For 9 crystals of space group R-3 I computed the band gaps using PBE as implemented in CP2K. The values are collected below. I used structures relaxed with r2SCAN as input for these calculations. I did not calculate the mean atomic mass. It comes from the chemical formula alone.

```
crystal,mean atomic mass (u),band gap (eV)
Mg6WTeO12,32.46,3.5
TiZnO3,32.25,3.0
Mg6TeSO12,24.87,3.0
AgNbO3,49.75,2.3
La2TiPbO6,62.89,2.1
CdSnO3,55.82,1.1
Zr3CN,59.94,0.0
La3Pd2,125.91,0.0
W6Mo,171.28,0.0
```

Crystals with a higher mean atomic mass mostly have a smaller band gap, though not without exceptions. Mg6WTeO12 does not fit this: its mean atomic mass is higher than that of Mg6TeSO12 (32.46 u against 24.87 u), yet its band gap is larger (3.5 eV against 3.0 eV). Mean band gap: 2.5 eV over the 6 crystals that contain oxygen, 0.0 eV over the rest.